## Crystals that contain molybdenum compared by density and volume per atom

We use the unnamed code to calculate, with PBEsol, the density and volume per atom of 10 crystals that contain molybdenum. The table collects the results. The formula fixes the mean atomic mass, so no calculation enters it.

| crystal | structure | mean atomic mass (u) | density (g/cm³) | volume per atom (Å³) |
|---|---|---|---|---|
| TiMo3C2N2 | P3m1 | 48 | 8.06 | 9.988 |
| CrMo3C2N2 | P-6m2 | 49 | 8.54 | 9.530 |
| HfMoO5 | I4mm | 51 | 4.41 | 19.047 |
| MoB | WC type | 53 | 7.96 | 11.139 |
| Mn2Co4WMoP4 | Pm | 62 | 9.11 | 11.378 |
| RuMoSi2 | Pmm2 | 63 | 7.65 | 13.743 |
| HfNbMo2N4 | P3m1 | 65 | 10.41 | 10.357 |
| Hf3Mo3C2N4 | P-3m1 | 75 | 11.20 | 11.163 |
| AlMo3 | Cu3Au type | 79 | 8.63 | 15.146 |
| WMoC | Pmn2_1 | 97 | 13.20 | 12.234 |

On the whole, the crystals with the higher density also have the higher mean atomic mass. The tendency fails for CrMo3C2N2 against RuMoSi2: the density of CrMo3C2N2 is higher (8.54 g/cm³ versus 7.65 g/cm³), and still its mean atomic mass is lower (49 u versus 63 u). Why is RuMoSi2 less dense than CrMo3C2N2 although its atoms are heavier? Density equals mean atomic mass over volume per atom, and the volume per atom of RuMoSi2 is 13.743 Å³, against 9.530 Å³ for CrMo3C2N2. That larger volume more than makes up for the heavier atoms. We find a further counterexample in TiMo3C2N2 and HfMoO5. The density of TiMo3C2N2 is higher (8.06 g/cm³ compared with 4.41 g/cm³), but the mean atomic mass of TiMo3C2N2 is lower than that of HfMoO5, at 48 u against 51 u. The volume per atom explains the result. For HfMoO5 it is 19.047 Å³, for TiMo3C2N2 only 9.988 Å³. Since density is the mean atomic mass divided by this volume, HfMoO5 ends up less dense even though its atoms weigh more.

We cannot tell from such calculations whether every crystal here can be made. A few of them exist only on paper.